Table of electron affinity and band gap for sheets that contain chlorine

The electron affinity and band gap of 13 sheets that contain chlorine are listed below. They were computed with GPAW, using HSE06@PBE. The geometry of each crystal was relaxed beforehand, using r2SCAN+D3(BJ).

```
crystal            form  electron affinity (eV)  band gap (eV)
AlClO          2 layers                     1.4          7.476
AlCl3      single layer                     1.8          7.095
YCl3           2 layers                     2.8          6.425
Mg3ICl5    single layer                     1.8          6.149
Zn3CdCl8   single layer                     3.0          5.743
MgCd2Cl6   single layer                     3.4          5.551
CdCl2          5 layers                     3.9          4.924
Cd3Br4Cl2      2 layers                     3.8          4.340
ZnGeCl6        2 layers                     4.7          3.970
Bi2BrClO2      2 layers                     4.6          3.333
GaTeCl     single layer                     3.8          3.185
Cd2I3Cl        2 layers                     3.9          2.961
AgBiCl2O   single layer                     3.5          2.576
```

The band gap and the electron affinity tend to move in opposite directions. Where the band gap is larger, the electron affinity is mostly smaller. The tendency fails for ZnGeCl6 and AgBiCl2O. Of the two, ZnGeCl6 has the larger band gap, with 3.970 eV against 2.576 eV. But the electron affinity of ZnGeCl6 is larger: 4.7 eV against 3.5 eV. The electron affinity is largest for ZnGeCl6, with 4.7 eV. It is smallest for AlClO, with 1.4 eV.